This table contains calculated values of the band gap and formation energy for 13 crystals of space group Cm that contain sulfur. The calculations were made with PBEsol in Quantum ESPRESSO 7.5. Values of the mean atomic mass derive from the formula rather than from the calculations. Some of these crystals are hypothetical, and calculations of this kind do not show whether all of them can be made.

```
crystal	band gap (eV)	mean atomic mass (u)	formation energy (eV/atom)
NbVWS8	0.00	53.11	-0.421
Zn4SeS3	1.77	54.58	-0.773
Cu5TeS4	0.00	57.36	-0.170
Zn5Se2S3	1.47	58.10	-0.748
Zn5CdSe2S4	1.33	60.46	-0.728
Ga2Se2S	0.50	65.89	-0.587
Zn10TeSe8S	0.90	72.26	-0.639
MnHgS2	0.43	79.91	-0.340
Cd5PbTeS5	1.17	88.10	-0.503
Cd10TeSe8S	0.27	95.78	-0.537
Pt4Se3S5	0.82	98.13	-0.409
ZnHg3S4	0.00	99.42	-0.318
Y2Tl2Te3S	0.77	125.18	-1.144
```

Cu5TeS4 has the highest formation energy of the table, −0.170 eV/atom, and Y2Tl2Te3S the lowest, −1.144 eV/atom. Where the band gap is larger, the formation energy is usually lower. Zn5CdSe2S4 does not follow this tendency. Compared with Y2Tl2Te3S, it has the larger band gap (1.33 eV against 0.77 eV), but the higher formation energy (−0.728 eV/atom against −1.144 eV/atom).